Crystals of four elements: bulk modulus, Debye temperature, elastic constant C11 and longitudinal speed of sound

In this example, 10 crystals of four elements are compared. Their bulk modulus, Debye temperature, elastic constant C11 and longitudinal speed of sound were calculated with LDA, using VASP.

```
crystal      structure  bulk modulus (GPa)  elastic Debye temperature (K)  C11 (GPa)  longitudinal speed of sound (km/s)
CsBa2PBr2        P-6m2               28.04                            169      41.82                               3.165
CsKCdSe2         P-4m2               30.32                            150      41.46                               3.084
Cs2NaFeF6        Fm-3m               54.03                            310      85.43                               4.238
Y4AsPS3          P-6m2               75.22                            323     126.49                               5.245
Al5SbAs2P2       I-4m2               75.69                            400     138.44                               6.127
B3SbAsP           P3m1              137.67                            649     301.92                               7.586
MgZn2CdO4        P-4m2              141.69                            351     205.35                               5.769
Al5Ni2Cu2Pt       P3m1              144.93                            436     237.70                               5.830
Sr2ZrSnO6        Fm-3m              175.18                            560     347.40                               7.135
SrCaTi2O6        Fm-3m              202.77                            749     390.81                               8.810
```

In general, the longitudinal speed of sound tends to be higher where the Debye temperature is higher. This is a tendency, not a strict rule. An exception to this tendency is formed by Al5Ni2Cu2Pt and Al5SbAs2P2. The Debye temperature of Al5Ni2Cu2Pt is higher (436 K against 400 K), yet its longitudinal speed of sound (5.830 km/s) is lower than that of Al5SbAs2P2 (6.127 km/s). The 3 crystals that contain caesium have a mean Debye temperature of 210 K. For the others, a mean of 495 K is found.